## Calculated values of densities of states near the Fermi level for a set of crystals that contain germanium

We ran LDA calculations in GPAW 26.7.0 for 7 crystals that contain germanium, and the table shows the resulting densities of states near the Fermi level. Before these calculations, the crystal structures had been relaxed with r2SCAN. The mean atomic mass column needs no calculation of its own, since the formula fixes it.

| crystal | DOS within 0.2 eV of the Fermi level (states/eV per atom) | mean atomic mass (u) |
|---|---|---|
| TaVGe (I4/mmm) | 0.892 | 101.5 |
| Hf3Co3Si2Ge (P-6) | 0.676 | 93.5 |
| NiPdGe2 (Pmn2_1) | 0.292 | 77.6 |
| Cu2GeSe3 (Imm2) | 0.156 | 72.8 |
| VWSi2Ge2 (Amm2) | 0.350 | 72.7 |
| CoNi3Si2Ge2 (Pm) | 0.310 | 54.6 |
| Si3Ge5C2 (Cm) | 0.061 | 47.1 |

Looking at mean atomic mass and density of states near the Fermi level side by side, most crystals with a higher mean atomic mass also show a higher density of states near the Fermi level. One exception is NiPdGe2. Its mean atomic mass is higher than that of VWSi2Ge2 (77.6 u against 72.7 u), yet its density of states near the Fermi level is lower (0.292 states/eV per atom against 0.350 states/eV per atom). Among the crystals in the table, TaVGe has the highest density of states near the Fermi level at 0.892 states/eV per atom, and Si3Ge5C2 has the lowest at 0.061 states/eV per atom.